The table below lists the surface energy and density of states near the Fermi level of 9 films that contain ruthenium, all calculated with PBE in the unnamed plane-wave code.

| crystal | crystal structure | film | surface energy (J/m²) | DOS within 0.2 eV of the Fermi level (states/eV per atom) |
|---|---|---|---|---|
| CoNiRuGe6(11-20) | P3m1 | 6.1 Å | 0.930 | 0.59 |
| Na2CoRuO4(010) | C2/m | 7.6 Å | 0.967 | 0.44 |
| NiRuSiSn(100) | Pmn2_1 | 7.4 Å | 1.626 | 0.52 |
| Ni2RuSi6(001) | Immm | 17.5 Å | 1.627 | 0.40 |
| ZrNiRuSi2(100) | I-4m2 | 5.8 Å | 2.278 | 0.79 |
| Ti3Ta3Cu2Ru4(10-10) | P-3m1 | 3.8 Å | 2.295 | 0.96 |
| TaNbRu2(110) | P4/mmm | 4.3 Å | 2.296 | 1.06 |
| Ru3Mo(0001) | P6_3/mmc | 6.4 Å | 2.506 | 1.22 |
| NiRu5(100) | Pmn2_1 | 8.1 Å | 3.068 | 1.54 |

Crystals with a higher density of states near the Fermi level tend to have a higher surface energy as well, though not in every case. Compare CoNiRuGe6(11-20) with Ni2RuSi6(001). CoNiRuGe6(11-20) has a higher density of states near the Fermi level, 0.59 states/eV per atom against 0.40 states/eV per atom, and still its surface energy, at 0.930 J/m², is lower than that of Ni2RuSi6(001), at 1.627 J/m². No crystal in the table exceeds the surface energy of NiRu5(100), at 3.068 J/m², and none falls below that of CoNiRuGe6(11-20), at 0.930 J/m².